Crystals of space group F-43m that contain tin: minimum optical phonon frequency, elastic constant C11 and volume per atom

14 crystals of space group F-43m that contain tin listed. Their minimum optical phonon frequency, elastic constant C11 and volume per atom were calculated with PET-MAD-S 1.6, run in UPET.

| crystal | min. optical phonon at Γ (cm⁻¹) | C11 (GPa) | volume per atom (Å³) |
|---|---|---|---|
| Cu4AuSn | 34.4 | 155 | 14.158 |
| Cu4PdSn | 44.9 | 161 | 13.623 |
| InCu4Sn | 47.2 | 120 | 14.951 |
| Ag2AuSn | 63.1 | 68 | 18.990 |
| Cu4AgSn | 64.5 | 158 | 14.207 |
| Sc2AuSn | 79.5 | 41 | 20.924 |
| Cu2AgSn | 83.2 | 96 | 15.820 |
| LiCdAuSn | 87.7 | 67 | 19.015 |
| Li2HgSn | 100.8 | 43 | 19.454 |
| LiAlPtSn | 111.1 | 101 | 16.078 |
| Li2AuSn | 112.1 | 78 | 17.001 |
| LiCdPtSn | 112.6 | 114 | 17.295 |
| LiMgAgSn | 114.3 | 59 | 18.601 |
| Ge5SnN8 | 152.9 | 333 | 10.441 |

Crystals with a larger volume per atom mostly have a lower elastic constant C11. Not without exceptions. LiCdPtSn is an exception with respect to Cu2AgSn. Its volume per atom is larger (17.295 Å³ against 15.820 Å³), but its elastic constant C11 is higher (114 GPa against 96 GPa). The 5 crystals that contain copper average 14.552 Å³ in volume per atom. The others average 17.533 Å³.

Some of these crystals exist only on paper. Whether all of them can be made is not shown by these calculations.